# Band gap, density and lattice parameter a of crystals with the cubic perovskite structure that contain fluorine

This table contains calculated values of band gap, density and lattice parameter a for 7 crystals with the cubic perovskite structure that contain fluorine. The calculations used RPBE and were carried out in SIESTA. Unlike the other quantities, the mean atomic mass requires no calculation of the crystal. It is fixed by the formula. The band gaps obtained with RPBE are, as a rule, smaller than measured band gaps.

```
crystal  band gap (eV)  mean atomic mass (u)  density (g/cm³)   a (Å)
KCdF3            3.319                 41.70            3.714  4.5344
RbNiF3           1.473                 40.23            4.538  4.1910
TlNiF3           1.300                 64.01            7.165  4.2018
NaCaF3           5.091                 24.01            2.218  4.4794
KCaF3            6.233                 27.23            2.399  4.5508
KZnF3            4.215                 32.29            3.591  4.2110
KNiF3            1.521                 30.96            3.658  4.1264
```

In general, where the band gap is larger, the lattice parameter a is larger too. KNiF3 and TlNiF3 deviate from this tendency. KNiF3 has the larger band gap of the two (1.521 eV against 1.300 eV), yet its lattice parameter a is smaller than that of TlNiF3 (4.1264 Å against 4.2018 Å). The largest value of lattice parameter a is found for KCaF3, the smallest for KNiF3. The two values are 4.5508 Å and 4.1264 Å.